**Calculated mean nearest-neighbour distance and effective hole mass, crystals that contain aluminium**

Calculations with PBE in GPAW gave the mean nearest-neighbour distance and effective hole mass of 11 crystals that contain aluminium, which are listed in the table.

```
crystal,structure,mean nearest-neighbour distance (Å),hole mass (mₑ)
Al2Ga2SbAs3,Cmm2,2.5242,0.11
Al3GaSb2As2,Fmm2,2.5580,0.13
Al2B2AsPN2,P3m1,1.7908,0.32
AlInBAs2P,C222_1,2.3106,0.18
AlInCu2Se4,P-3m1,2.3775,0.63
ZnAl2P2I2,P1,2.4292,0.71
AlGa2As3,Cm,2.4890,0.09
Al4As3P,Pc,2.4349,0.25
Al3Ga3Sb2As4,Cm,2.5178,0.11
AlIn3P4,P-43m,2.4699,0.21
ScAlInN3,Cm,1.9880,0.64
```

Where the effective hole mass was larger, the mean nearest-neighbour distance was mostly smaller. An example that did not follow was Al3GaSb2As2 against AlGa2As3. The effective hole mass was 0.13 mₑ for Al3GaSb2As2 and 0.09 mₑ for AlGa2As3, yet the mean nearest-neighbour distance of Al3GaSb2As2 (2.5580 Å) was larger than that of AlGa2As3 (2.4890 Å). Al3GaSb2As2 came out with the largest mean nearest-neighbour distance (2.5580 Å), while Al2B2AsPN2 had the smallest (1.7908 Å).